### Mean nearest-neighbour distance, surface energy and work function of films with (0001) faces

Below are the mean nearest-neighbour distance, surface energy and work function of 7 films with (0001) faces. Each value was computed with WC in SIESTA 5.4.2.

| crystal | crystal structure | film | mean nearest-neighbour distance (Å) | surface energy (J/m²) | work function (eV) |
|---|---|---|---|---|---|
| Pb(0001) | hcp | 14.6 Å | 3.432 | 0.46 | 3.62 |
| Li3Ag(0001) | P6_3/mmc | 7.0 Å | 2.753 | 0.80 | 3.09 |
| Ag3Sn(0001) | P6_3/mmc | 4.7 Å | 2.949 | 0.91 | 4.38 |
| Rh2O3(0001) | R-3c | 4.7 Å | 1.947 | 1.47 | 5.22 |
| Ti2O3(0001) | R-3c | 6.9 Å | 1.914 | 1.95 | 2.64 |
| CoNi2(0001) | P-3m1 | 12.0 Å | 2.425 | 2.46 | 4.90 |
| Fe3Ni2(0001) | R-3m | 8.1 Å | 2.322 | 2.90 | 3.41 |

The work function ranges from 2.64 eV for Ti2O3(0001) to 5.22 eV for Rh2O3(0001). Sorted by mean nearest-neighbour distance, the crystals show no systematic order in work function. Similar mean nearest-neighbour distances do not imply similar work functions. Rh2O3(0001) has a mean nearest-neighbour distance of 1.947 Å and Ti2O3(0001) one of 1.914 Å, yet their work functions are 5.22 eV and 2.64 eV.